Calculations with SevenNet-0, run in SevenNet 0.13.0, gave the distance to the site's neighbours and change in volume per atom of 17 point defects in crystals that contain fluorine, which are listed in the table.

```
crystal    crystal structure                                                                defect  mean distance to neighbours (Å)  change in volume (%)
LuYO2F2                  R3m                                            Se-doped, cell of 24 atoms                            3.039                  17.2
PbF2                    R-3m     Se-doped, −3% biaxial strain in the (111) plane, cell of 24 atoms                            3.086                   7.7
LiF                   I4/mmm   Cd-doped, +0.5% biaxial strain in the (001) plane, cell of 32 atoms                            2.324                   7.6
MgZnF4               P-42_1m                                            Sb-doped, cell of 24 atoms                            2.265                   6.0
Al2FeF9                P-3m1                                                              16.7% Sn                            1.984                   5.7
NaMgF3                  Cmcm                                                              16.7% Ga                            1.989                   1.6
AlNiF5                  Immm                                            Si-doped, cell of 28 atoms                            1.704                   1.4
NiF2                  rutile    S-doped, −0.8% biaxial strain in the (001) plane, cell of 24 atoms                            2.153                   1.2
SrCaF4                  R-3m                                            Lu-doped, cell of 24 atoms                            2.272                   0.9
BaClF                 P4/nmm                                                                 25% O                            2.704                   0.7
SrClF                 P4/nmm                                                                 25% O                            2.537                   0.5
SrAgSeF               P4/nmm                                                                25% As                            2.696                   0.3
ZrZnF6                 Fm-3m                                                               4.17% O                            2.005                  -0.1
BaMgCl2F2                 Cm                                             O-doped, cell of 24 atoms                            2.010                  -0.1
KSrCO3F                 Amm2   Bi-doped, +2% biaxial strain in the (11-20) plane, cell of 28 atoms                            2.553                  -0.7
Cs2ClF                  R-3m  Ba-doped, −1.2% biaxial strain in the (0001) plane, cell of 28 atoms                            2.873                  -0.9
CrF2                  P2_1/c                      6.25% O, −1.2% biaxial strain in the (100) plane                            1.966                  -4.6
```

Within this set, knowing the distance to the site's neighbours of a crystal said little about its change in volume per atom. For Al2FeF9 with 16.7% Sn and CrF2 with 6.25% O, the distance to the site's neighbours was almost the same (1.984 Å and 1.966 Å), while the change in volume per atom was clearly different (5.7 % and -4.6 %). The distance to the site's neighbours ranged from 1.704 Å for Si-doped AlNiF5 to 3.086 Å for Se-doped PbF2, so these two crystals had the smallest and the largest distance to the site's neighbours in the set.